The band gaps of 8 crystals that contain hafnium were calculated with WC in GPAW 26.7.0, and the results are collected in the following table. Before these calculations, the structures were relaxed with PBE, a different method. Unlike the other columns, the mean atomic mass needs no calculation of this kind, since it follows from the formula. Calculations of this kind do not show whether all of these crystals can actually be made, and some of them exist only on paper.

```
crystal,structure,mean atomic mass (u),band gap (eV)
HfMo2SnS8,C2/m,62.13,0.000
HfSi2SnSe8,Pmmm,82.09,0.000
HfTiPb2O6,P4/mmm,73.68,1.648
Ba3HfTi2O9,P4mm,55.35,1.734
HfTi3O8,Cmmm,37.51,1.918
HfAl2PbO6,P4/mmm,53.56,2.149
Ca2ZrHfO6,R3m,44.59,3.638
MgHfO3,C2/m,50.16,3.660
```

As a rule, though not without exceptions, a higher mean atomic mass goes together with a smaller band gap in this table. One exception is MgHfO3 compared with HfTi3O8. Its mean atomic mass of 50.16 u exceeds the 37.51 u of HfTi3O8, while its band gap of 3.660 eV is larger than the 1.918 eV of HfTi3O8.